Computed values of distance to the site's neighbours and substitution energy for point defects in crystals that contain selenium

For this report I calculated the distance to the site's neighbours and substitution energy of 12 point defects in crystals that contain selenium with PBE+D3(BJ), using VASP, and the results are collected in the table.

```
crystal     crystal structure                                                                defect  mean distance to neighbours (Å)  substitution energy (eV)
Ta2TeSe3                 P3m1                                            Bi-doped, cell of 36 atoms                           2.9297                      1.72
WMoSe4                  P-6m2   P-doped, −1.6% biaxial strain in the (0001) plane, cell of 24 atoms                           2.3949                      1.19
Ga4Te2SeS                P3m1                                            Sb-doped, cell of 32 atoms                           2.6287                      1.49
Sb2Se3                   Pnma                                            As-doped, cell of 40 atoms                           2.7207                      1.23
Mo2TeSeS2                P3m1                                            Sb-doped, cell of 24 atoms                           2.7932                      1.61
Sn4Se3S5                 P3m1                                            Sb-doped, cell of 36 atoms                           2.6552                      0.93
MgAl2Se2S2               R-3m  Cu-doped, −2.4% biaxial strain in the (0001) plane, cell of 28 atoms                           2.4611                      3.41
Hf3SeS5                  P3m1                                            As-doped, cell of 36 atoms                           2.6471                      2.70
SbSeI                    Pnma                                            As-doped, cell of 24 atoms                           2.7376                      1.45
ZrHfSe4                 P-3m1                                            La-doped, cell of 24 atoms                           2.8864                      0.49
WMo3Se7S                 P3m1                                            Bi-doped, cell of 36 atoms                           2.8818                      2.09
Hf2TeSe3                 P3m1                                             P-doped, cell of 24 atoms                           2.5359                      1.65
```

The distance to the site's neighbours and the substitution energy do not seem to be related in any clear way here. A similar distance to the site's neighbours does not mean a similar substitution energy here. Sb-doped Sn4Se3S5 and As-doped Hf3SeS5 have distances to the site's neighbours of 2.6552 Å and 2.6471 Å, but substitution energies of 0.93 eV and 2.70 eV.

For the defects, which are neutral, the energies are calculated with the pure elements as the source and sink of atoms.